The table lists the longitudinal speed of sound, mean nearest-neighbour distance, Debye temperature and Poisson's ratio of 17 crystals of space group R3, calculated with SevenNet-0 in SevenNet.

| crystal | longitudinal speed of sound (km/s) | mean nearest-neighbour distance (Å) | elastic Debye temperature (K) | Poisson's ratio |
|---|---|---|---|---|
| Li2TaSbO6 | 6.25 | 1.9845 | 559 | 0.22 |
| ScAl2SbO6 | 6.98 | 1.9575 | 589 | 0.27 |
| Al3BiO6 | 6.56 | 1.9343 | 558 | 0.28 |
| ScAl3O6 | 9.41 | 1.8981 | 821 | 0.28 |
| Mg2ZrGeO6 | 7.06 | 1.9856 | 578 | 0.28 |
| Al2SnPbO6 | 5.70 | 1.9859 | 454 | 0.30 |
| LuAl2GaO6 | 6.74 | 1.9316 | 553 | 0.30 |
| Zn2SiSnO6 | 7.27 | 1.8876 | 594 | 0.30 |
| ZrTiZn2O6 | 5.34 | 1.9435 | 411 | 0.31 |
| Ga5InSb6 | 3.32 | 2.7085 | 176 | 0.33 |
| YGaIn2O6 | 5.88 | 2.0891 | 418 | 0.34 |
| MgHf2ZnO6 | 5.43 | 2.0461 | 396 | 0.34 |
| MgZnSn2O6 | 5.96 | 2.0629 | 430 | 0.34 |
| CoSnBi2O6 | 3.83 | 2.1259 | 259 | 0.35 |
| CaZn5O6 | 5.66 | 2.0208 | 368 | 0.37 |
| CdCoSn2O6 | 5.36 | 2.0909 | 351 | 0.37 |
| GaBi3O6 | 3.43 | 2.1371 | 195 | 0.40 |

The longitudinal speed of sound spans from 3.32 km/s for Ga5InSb6 to 9.41 km/s for ScAl3O6. The Debye temperature mostly increases together with the longitudinal speed of sound. The trend does not hold for LuAl2GaO6 and Li2TaSbO6. Although the longitudinal speed of sound of LuAl2GaO6 is higher (6.74 km/s compared with 6.25 km/s), its Debye temperature is lower, at 553 K against 559 K. The comparison of CaZn5O6 with ZrTiZn2O6 gives another counterexample. Of the two, CaZn5O6 has the higher longitudinal speed of sound, 5.66 km/s against 5.34 km/s. Its Debye temperature, however, is lower than that of ZrTiZn2O6, 368 K against 411 K. The mean longitudinal speed of sound is 7.08 km/s among the 5 crystals that contain aluminium and 5.40 km/s among the rest.